A survey of minimum direct gap, effective hole mass and effective electron mass in crystals that contain sulfur

For 12 crystals that contain sulfur we collect here the minimum direct gap, effective hole mass and effective electron mass, obtained from calculations with LDA in GPAW with local orbitals. The geometries used here come from an earlier relaxation with rev-vdW-DF2.

\begin{tabular}{lrrrr}
\hline
crystal & structure & minimum direct gap (eV) & hole mass (mₑ) & electron mass (mₑ) \\
\hline
SnPbSeS & P3m1 & 0.636 & 0.2 & 0.322 \\
GeBiSb3S7 & P3m1 & 0.345 & 0.3 & 0.204 \\
Ge2Sn2TeS3 & Pm & 0.504 & 0.3 & 0.343 \\
Ge8Se7S & Pm & 0.858 & 0.4 & 0.232 \\
GeS & Pnma & 1.098 & 0.4 & 0.254 \\
Ge2SeS & Pmc2\_1 & 1.028 & 0.4 & 0.221 \\
Sc2Ge2S5 & P-3m1 & 0.896 & 0.6 & 0.357 \\
InGe2BiS5 & P3m1 & 0.677 & 0.8 & 0.266 \\
W4Se7S & P3m1 & 1.041 & 1.1 & 0.538 \\
PtSn2SeS5 & P3m1 & 1.151 & 1.4 & 0.375 \\
W2TeS3 & Pmn2\_1 & 0.711 & 1.5 & 0.440 \\
PtSn4S10 & P-3m1 & 1.314 & 1.9 & 0.460 \\
\hline
\end{tabular}

Crystals with a larger effective hole mass mostly show a larger effective electron mass too, even if a few do not follow this pattern. The tendency breaks down for Ge2SeS and SnPbSeS: Ge2SeS has the larger effective hole mass of the two (0.4 mₑ against 0.2 mₑ), yet its effective electron mass (0.221 mₑ) is smaller than that of SnPbSeS (0.322 mₑ). Averaged over the 7 crystals that contain germanium, the effective electron mass is 0.268 mₑ, compared with 0.427 mₑ for the remaining ones. The effective electron mass is largest for W4Se7S (0.538 mₑ) and smallest for GeBiSb3S7 (0.204 mₑ).